Using PBE in VASP 6.6.1, we calculated the volume per atom, formation energy and density of 10 crystals of space group Pmm2, and the results are listed below. Unlike the other columns, the mean atomic mass comes straight from the formula rather than from the calculations.

| crystal | volume per atom (Å³) | formation energy (eV/atom) | density (g/cm³) | mean atomic mass (u) |
|---|---|---|---|---|
| Zr3Ti4VSi8 | 15.96 | -0.474 | 4.82 | 46.30 |
| Si5Ge2PbC4 | 14.90 | 0.427 | 5.02 | 45.08 |
| Zr3Ti4NbSi8 | 16.09 | -0.495 | 5.05 | 48.92 |
| Zr3Ti4TaSi8 | 16.08 | -0.479 | 5.62 | 54.42 |
| Ag2Hg2BrCl3 | 27.44 | -0.375 | 6.08 | 100.40 |
| LaCoTeO2 | 19.15 | -1.647 | 6.20 | 71.49 |
| ZrSn2Pb3O9 | 14.51 | -1.751 | 8.35 | 72.95 |
| Cu5AgSn2 | 15.51 | 0.026 | 8.88 | 82.88 |
| InAg6Sn | 19.82 | 0.056 | 9.22 | 110.09 |
| Pd12Sn3Sb | 16.48 | -0.450 | 11.05 | 109.68 |

In most cases, the crystals with a higher density also show a higher mean atomic mass. Counterexample: ZrSn2Pb3O9, density 8.35 g/cm³, mean atomic mass 72.95 u, against Ag2Hg2BrCl3, density 6.08 g/cm³, mean atomic mass 100.40 u. The density is higher for ZrSn2Pb3O9, the mean atomic mass lower. The lower density of Ag2Hg2BrCl3 compared with ZrSn2Pb3O9 is explained by volume per atom. Its atoms occupy 27.44 Å³ each, against 14.51 Å³ in ZrSn2Pb3O9, which more than offsets their higher mass. Density is simply mean atomic mass over volume per atom. Consider the series Zr3Ti4VSi8 4.82 g/cm³, Zr3Ti4NbSi8 5.05 g/cm³, Zr3Ti4TaSi8 5.62 g/cm³, where one element moves down its group. Each step raises the density. A mean density of 9.38 g/cm³ applies to the 4 crystals that contain tin, against 5.46 g/cm³ for all other entries. The density of Ag2Hg2BrCl3 is 6.08 g/cm³, almost the same as the 6.20 g/cm³ of LaCoTeO2. Their mean atomic mass values are clearly apart, though, at 100.40 u and 71.49 u.